**Ionisation energy, band gap and electron affinity of films that contain tin**

Below are 7 films that contain tin. For each, ionisation energy, band gap and electron affinity were computed with LAK in VASP 6.6.1. PBEsol was used for the relaxation that preceded these calculations.

<table>
<tr><th>crystal</th><th>crystal structure</th><th>film</th><th>ionisation energy (eV)</th><th>band gap (eV)</th><th>electron affinity (eV)</th></tr>
<tr><td>Sn3Se2S(10-10)</td><td>P-3m1</td><td>3.6 Å</td><td>4.37</td><td>0.244</td><td>4.1</td></tr>
<tr><td>GeSnTe2(010)</td><td>Cm</td><td>4.3 Å</td><td>4.27</td><td>0.524</td><td>3.7</td></tr>
<tr><td>PbSnS2(10-10)</td><td>R-3m</td><td>7.1 Å</td><td>5.05</td><td>1.115</td><td>3.9</td></tr>
<tr><td>CdSnO3(001)</td><td>C2/m</td><td>14.1 Å</td><td>7.25</td><td>1.450</td><td>5.8</td></tr>
<tr><td>SnPb4Se5(010)</td><td>R-3m</td><td>4.3 Å</td><td>4.68</td><td>1.571</td><td>3.1</td></tr>
<tr><td>SnSiO4(010)</td><td>Pc</td><td>5.3 Å</td><td>8.71</td><td>3.466</td><td>5.2</td></tr>
<tr><td>SnF2(111)</td><td>fluorite</td><td>6.7 Å</td><td>5.65</td><td>4.064</td><td>1.6</td></tr>
</table>

Sort the rows by band gap, and the ionisation energy mostly rises along with it. One exception is GeSnTe2(010). Its band gap is larger than that of Sn3Se2S(10-10), 0.524 eV against 0.244 eV. Yet its ionisation energy is lower, 4.27 eV against 4.37 eV.